Listed below are 12 crystals of three elements with their minimum optical phonon frequency and formation energy. All values were calculated with PBEsol, using the unnamed code.

```
crystal,structure,min. optical phonon at Γ (cm⁻¹),formation energy (eV/atom)
InBiF4,Cmmm,-64,-2.0385
Co2NF,C2/m,-51,-0.3493
TiIn2Ag,P3m1,26,0.0885
Ti3NbSi4,Pmmm,29,-0.5706
GeSn4C3,P-4m2,49,0.7348
AlWSe4,C2/m,55,-0.4541
CuBSe2,I-42d,75,-0.1314
MoGeC2,P3m1,78,0.5205
MgZn3O4,Cm,98,-1.7687
Al2CoPt,P4/mmm,127,-0.7722
Y3Sc4N7,C2/m,143,-1.9177
GaInN2,P-4m2,146,-0.2380
```

Of the crystals listed, GeSn4C3 has the highest formation energy (0.7348 eV/atom). The lowest belongs to InBiF4 (−2.0385 eV/atom). The formation energy and the minimum optical phonon frequency appear unrelated across this table. Any negative value among the phonon frequencies marks an imaginary mode, and so an unstable structure in this form.